Computed change in volume per atom and substitution energy for a set of silver-doped crystals that contain aluminium

Listed below are the change in volume per atom and substitution energy of 8 silver-doped crystals that contain aluminium, as calculated using PET-OMat-S and the UPET code.

\begin{tabular}{lrrrr}
\hline
crystal & crystal structure & defect & change in volume (\%) & substitution energy (eV) \\
\hline
ThAl8Pd4 & I4/mmm & Ag-doped, cell of 26 atoms & 0.88 & 1.65 \\
ZnAl & WC type & Ag-doped, cell of 36 atoms & 0.06 & -0.07 \\
AlRu & CsCl type & Ag-doped, cell of 32 atoms & 0.82 & 0.36 \\
Mg4AlSb & R-3m & Ag-doped, cell of 24 atoms & -0.85 & -0.11 \\
Li3MgAl4 & P-4m2 & Ag-doped, cell of 32 atoms & 0.73 & -0.12 \\
AlPt & P2\_13 & Ag-doped, cell of 32 atoms & 0.71 & 1.68 \\
Al4CuPt & I422 & Ag-doped, cell of 24 atoms & 1.07 & 2.47 \\
Al3NiCu & P3m1 & Ag-doped, cell of 30 atoms & 2.39 & 1.95 \\
\hline
\end{tabular}

The data suggest that the substitution energy is generally higher in crystals whose change in volume per atom is larger. Not all crystals follow this pattern. The change in volume per atom is larger for Ag-doped AlRu (0.82 %) than for Ag-doped AlPt (0.71 %), whereas the substitution energy of Ag-doped AlRu (0.36 eV) is lower than that of Ag-doped AlPt (1.68 eV). The change in volume per atom is largest for Ag-doped Al3NiCu (2.39 %) and smallest for Ag-doped Mg4AlSb (-0.85 %). Defect energies are reported for neutral defects, with the pure elements as the reservoirs for the exchanged atoms.